Table of elastic constant C33, maximum zone-centre phonon frequency without LO shift and density for crystals that contain zinc

For 8 crystals that contain zinc, the table lists elastic constant C33, maximum zone-centre phonon frequency without LO shift and density as calculated at the PET-OMAD-S level in UPET.

| crystal | structure | C33 (GPa) | max. phonon at Γ, no LO shift (cm⁻¹) | density (g/cm³) |
|---|---|---|---|---|
| SrMg2ZnIn | I4mm | 57 | 229 | 4.157 |
| Ca3Zn2CdSe3S3 | P31m | 59 | 313 | 3.544 |
| Mg4ZnSb | R-3m | 79 | 253 | 3.314 |
| ZrZnH6 | R-3m | 161 | 1238 | 5.086 |
| Ti2ZnCuSi4 | P-4m2 | 179 | 377 | 5.161 |
| ScZnInC2 | P-4m2 | 202 | 523 | 5.484 |
| MgZn4GaOs2 | R-3m | 273 | 303 | 10.888 |
| ZnRu2Si | P4/mmm | 286 | 327 | 9.667 |

Where the density is higher, the elastic constant C33 tends to be higher too. The tendency does not hold for SrMg2ZnIn and Mg4ZnSb. Although SrMg2ZnIn has the higher density, 4.157 g/cm³ compared with 3.314 g/cm³, its elastic constant C33 of 57 GPa is lower than the 79 GPa of Mg4ZnSb. I find the largest value of elastic constant C33 for ZnRu2Si, 286 GPa, and the smallest for SrMg2ZnIn, 57 GPa. These results say nothing about whether each crystal can actually be made. Some of them exist only on paper.